# The distance to the site's neighbours and change in volume per atom of tin-doped crystals

The table lists the distance to the site's neighbours and change in volume per atom of 17 tin-doped crystals, all calculated with PBEsol in GPAW.

| crystal | crystal structure | defect | mean distance to neighbours (Å) | change in volume (%) |
|---|---|---|---|---|
| Tl3AsS3 | R3m | Sn-doped, +1.6% biaxial strain in the (0001) plane, cell of 28 atoms | 2.457 | 0.340 |
| Al4InSb5 | R3m | Sn-doped, cell of 30 atoms | 2.860 | 2.116 |
| Ga6Sb5As | Cm | Sn-doped, cell of 36 atoms | 2.816 | 1.781 |
| Si5Ge3 | Pmm2 | Sn-doped, cell of 32 atoms | 2.547 | 1.429 |
| Si7Ge3 | R3m | Sn-doped, cell of 30 atoms | 2.548 | 1.534 |
| Al2SbP | R3m | Sn-doped, cell of 28 atoms | 2.588 | -0.213 |
| Mg3Sb2 | P-3m1 | Sn-doped, cell of 30 atoms | 2.908 | 0.022 |
| Na3AsSe3 | R3c | Sn-doped, cell of 28 atoms | 2.616 | 0.091 |
| Mg | fcc | Sn-doped, cell of 27 atoms | 3.157 | 0.006 |
| TiNbAl10 | P312 | Sn-doped, cell of 36 atoms | 2.904 | 1.420 |
| Ga4Sb3As | I-42m | Sn-doped, cell of 32 atoms | 2.598 | 1.278 |
| Al8CuPt3 | Cmmm | Sn-doped, cell of 24 atoms | 2.617 | 1.884 |
| Ge | diamond | Sn-doped, cell of 32 atoms | 2.599 | 1.421 |
| Pb3O4 | P4_2/mbc | Sn-doped, cell of 28 atoms | 2.092 | -1.532 |
| Ga3InAs4 | Amm2 | Sn-doped, cell of 32 atoms | 2.642 | 2.188 |
| CaCd2P2 | P-3m1 | Sn-doped, cell of 30 atoms | 2.900 | 2.149 |
| LiAl | R-3m | Sn-doped, +2% biaxial strain in the (111) plane, cell of 32 atoms | 2.865 | 0.811 |

Sorting by distance to the site's neighbours leaves the change in volume per atom without a recognisable pattern.